The table lists lattice parameter c, formation energy and mean nearest-neighbour distance for 6 crystals of space group P4_2/mmc, all calculated with SCAN in VASP 6.6.1.

```
crystal  c (Å)  formation energy (eV/atom)  mean nearest-neighbour distance (Å)
PtS       6.05                     -0.5947                                2.300
PdS       6.12                     -0.5059                                2.320
PtO       5.29                     -0.4289                                2.039
PtTe      6.69                     -0.3982                                2.575
PtSe      6.36                     -0.3975                                2.415
SnS       7.85                     -0.1203                                2.682
```

Sorted by lattice parameter c, the crystals stand in exactly the same order as sorted by mean nearest-neighbour distance, without exception. The largest mean nearest-neighbour distance in the table is that of SnS (2.682 Å), the smallest that of PtO (2.039 Å).